Listed below are the effective electron mass and band gap of 13 crystals of three elements, as obtained from calculations at the GLLB-SC level with GPAW 26.7.0. The calculations were performed on structures that had been relaxed with PBEsol beforehand. It should be added that the mean atomic mass follows from the formula alone and is not an outcome of the calculations.

| crystal | structure | electron mass (mₑ) | band gap (eV) | mean atomic mass (u) |
|---|---|---|---|---|
| GaAlN2 | Pmn2_1 | 0.3 | 4.7 | 31.18 |
| LiInO2 | I4_1/amd | 0.3 | 3.8 | 38.44 |
| Zn3CdSe4 | P-43m | 0.1 | 2.0 | 78.05 |
| BaTiO3 | P4mm | 0.8 | 3.8 | 46.64 |
| HfSnN2 | Ima2 | 0.5 | 2.6 | 81.30 |
| GaAgSe2 | I-42d | 0.1 | 1.0 | 83.88 |
| B3AsP2 | Pmm2 | 0.3 | 1.6 | 28.22 |
| GaIn3P4 | Amm2 | 0.1 | 1.4 | 67.26 |
| Be2TeSe | P-4m2 | 0.3 | 3.0 | 56.15 |
| YGaN2 | P3m1 | 0.2 | 2.1 | 46.66 |
| Li8PtO6 | R-3 | 2.9 | 3.7 | 23.11 |
| Zn2SnS3 | P3m1 | 0.7 | 1.3 | 57.61 |
| ZrSi2O6 | C222 | 0.7 | 9.0 | 27.04 |

- On the whole, a higher mean atomic mass is accompanied by a smaller band gap.
- An exception is Be2TeSe. Its mean atomic mass (56.15 u) is higher than that of B3AsP2 (28.22 u), yet its band gap, 3.0 eV, is larger than the 1.6 eV of B3AsP2.
- The comparison of GaAlN2 with Li8PtO6 gives a further exception. With 31.18 u, the mean atomic mass of GaAlN2 is higher than the 23.11 u of Li8PtO6, whereas the band gap of GaAlN2, at 4.7 eV, is larger than that of Li8PtO6, at 3.7 eV.